Computed densities of states near the Fermi level of selected crystals of space group I4_1/amd

Calculations with r2SCAN in GPAW provided the densities of states near the Fermi level of the 10 crystals of space group I4_1/amd in the table. Values of the mean atomic mass were obtained from the formula, not from the calculations.

```
crystal,DOS within 0.2 eV of the Fermi level (states/eV per atom),mean atomic mass (u)
Pb,0.553,207.20
Sn,0.444,118.71
In,0.504,114.82
InAgSe2,0.221,95.16
Ge,0.367,72.63
WO2,0.281,71.95
SrSi2,0.289,47.93
RuO2,0.589,44.36
MgCuO2,0.329,29.96
Al,0.455,26.98
```

The density of states near the Fermi level ranges from 0.221 states/eV per atom for InAgSe2 to 0.589 states/eV per atom for RuO2. No clear relation between the density of states near the Fermi level and the mean atomic mass is apparent in this table.